This table brings together 15 crystals of space group R-3m and their maximum zone-centre phonon frequency without LO shift, mean nearest-neighbour distance and minimum optical phonon frequency. The numbers come from MACE-MPA-0 calculations run in MACE.

```
crystal	max. phonon at Γ, no LO shift (cm⁻¹)	mean nearest-neighbour distance (Å)	min. optical phonon at Γ (cm⁻¹)
LiCuH2	1844	1.6408	208.7
CsS2O6	714	1.8514	-550.5
Al2CoB6	701	1.8926	-76.7
Hf3NbC4	695	2.2953	99.4
Ta8C5	677	2.1815	108.1
TiRuBi2O6	623	2.0767	-176.7
Zr5P3C2	538	2.4818	88.8
GaN	474	1.7547	85.4
Al3Co	274	2.5309	94.8
Mn2GaTlNi4	242	2.4804	83.5
Cu3Rh	234	2.5795	77.0
RhRu	182	2.7051	105.4
BaSrTe2	125	3.4191	76.6
SnPb	77	3.4793	33.7
RuMo	61	2.7537	19.2
```

Looking down the maximum zone-centre phonon frequency without LO shift column, the largest value belongs to LiCuH2 (1844 cm⁻¹) and the smallest to RuMo (61 cm⁻¹). If you sort the crystals by maximum zone-centre phonon frequency without LO shift, the mean nearest-neighbour distance generally falls as you go, if not at every single step. Hf3NbC4 goes against this: its maximum zone-centre phonon frequency without LO shift is higher than that of GaN (695 cm⁻¹ against 474 cm⁻¹), yet its mean nearest-neighbour distance is larger (2.2953 Å against 1.7547 Å). Negative values in the phonon table are how imaginary frequencies are written here. When one appears, the structure is not stable in the form shown.